## Computed change in volume per atom and distance to the site's neighbours of selected point defects in crystals that contain bismuth

For 13 point defects in crystals that contain bismuth, the change in volume per atom and distance to the site's neighbours given here were calculated with LDA, using CP2K 2026.2.

```
crystal      crystal structure                                            defect  change in volume (%)  mean distance to neighbours (Å)
Bi2TeI                    R-3m  25% Pb, −1.6% biaxial strain in the (0001) plane                -1.946                             3.18
NaBiTe2                    R3m                                          12.5% Mg                -1.623                             2.81
La4Bi3                   I-43d                         Y-doped, cell of 28 atoms                -0.980                             3.43
Bi3Te2S                  P-3m1                         P-doped, cell of 48 atoms                -1.131                             2.75
Ge2BiSbTe5                 R3m                                          12.5% Cu                -1.058                             2.52
BiSe                     P-3m1                                          5.56% Sb                -0.141                             2.90
In2SnBi2                  C2/m                        Mg-doped, cell of 30 atoms                -0.152                             3.02
GeBi2Sb2Te7               P3m1                        Sn-doped, cell of 36 atoms                -0.693                             3.10
Bi2S2O                  P4/nmm                                            25% Sb                -1.876                             2.28
Bi2Sb2Te5Se                 Cm                        Br-doped, cell of 30 atoms                -0.317                             3.10
Bi2Se3                    R-3m                        Sb-doped, cell of 35 atoms                 0.237                             2.98
BiTe                     P-3m1                                          5.56% Se                -1.134                             2.91
Bi3Se4                    R-3m                                           6.25% S                -0.462                             2.98
```

- Among these crystals, Sb-doped Bi2Se3 has the largest change in volume per atom, at 0.237 %, and Bi2TeI with 25% Pb the smallest, at -1.946 %.
- No clear connection between the change in volume per atom and the distance to the site's neighbours can be seen among these crystals.
- For the 4 crystals in the table that contain selenium, the mean change in volume per atom comes to -0.171 %. The remaining crystals have a mean of -1.177 %.